For 9 crystals that contain magnesium, band gap and effective electron mass were calculated with PBE, using FLEUR. The results are tabulated below. The mean atomic mass column comes from the chemical formula, not from the calculations.

| crystal | band gap (eV) | mean atomic mass (u) | electron mass (mₑ) |
|---|---|---|---|
| Y2MgTe4 (P-6m2) | 1.09 | 102 | 1.04 |
| RbKMg2F6 (Fm-3m) | 6.94 | 29 | 0.50 |
| Mg2GeSnO6 (R3) | 2.99 | 34 | 0.30 |
| MgSnP2 (I-42d) | 1.19 | 51 | 0.13 |
| Mg2CdHgSe4 (Pmm2) | 0.93 | 85 | 0.11 |
| BaSrMg4Sb4 (P-3m1) | 0.91 | 81 | 0.35 |
| CaMgAsI (Pmm2) | 1.06 | 67 | 0.21 |
| MgRh2O4 (spinel) | 1.09 | 42 | 0.61 |
| Mg5HgO6 (C2/m) | 1.19 | 35 | 0.29 |

In most pairs of crystals, the one with the higher mean atomic mass has the smaller band gap. An exception: Y2MgTe4 has a higher mean atomic mass than BaSrMg4Sb4 (102 u, 81 u), while its band gap of 1.09 eV is larger than the 0.91 eV of BaSrMg4Sb4. Of all entries, RbKMg2F6 shows the largest band gap (6.94 eV) and BaSrMg4Sb4 the smallest (0.91 eV).